For 18 crystals that contain carbon, the density and volume per atom were calculated with r2SCAN using the unnamed code, and the results are collected in the following table.

| crystal | density (g/cm³) | volume per atom (Å³) |
|---|---|---|
| Ni2BC (Cc) | 7.227 | 8.05 |
| TaVCN (Pmm2) | 10.680 | 10.02 |
| Ti3Al3C5 (P6_3/mmc) | 4.039 | 10.64 |
| TaWC2 (P-6m2) | 14.780 | 10.92 |
| Mg3RuC4 (Immm) | 4.145 | 11.12 |
| TiCrSiC3 (P3m1) | 3.932 | 11.54 |
| HfTaNbC3 (I4mm) | 11.687 | 11.56 |
| Hf2TaNbC4 (C2/m) | 11.973 | 11.77 |
| Hf3Nb2C5 (R-3m) | 10.861 | 11.95 |
| Hf6TaWC8 (I4/mmm) | 13.279 | 11.97 |
| TaWMoC2 (R3m) | 13.409 | 12.01 |
| VWPC (R3m) | 9.545 | 12.08 |
| Zr5C2N3 (R-3m) | 6.949 | 12.48 |
| ZrHf2C3 (Immm) | 10.565 | 12.68 |
| Ge5C3 (P-43m) | 5.765 | 14.37 |
| Si3C (C2) | 2.685 | 14.88 |
| Si2GeSnC2 (I-4m2) | 4.868 | 15.44 |
| Zr3HfAl2C2 (P3m1) | 6.407 | 17.18 |

As far as this table shows, the volume per atom cannot be told from the density. The density of a crystal is its mean atomic mass divided by its volume per atom. With the mass in u and the volume in Å³, multiplying the quotient by 1.6605 gives the density in g/cm³. Averaged over the 3 crystals that contain zirconium, the volume per atom is 14.11 Å³. For the remaining crystals the mean is 11.89 Å³.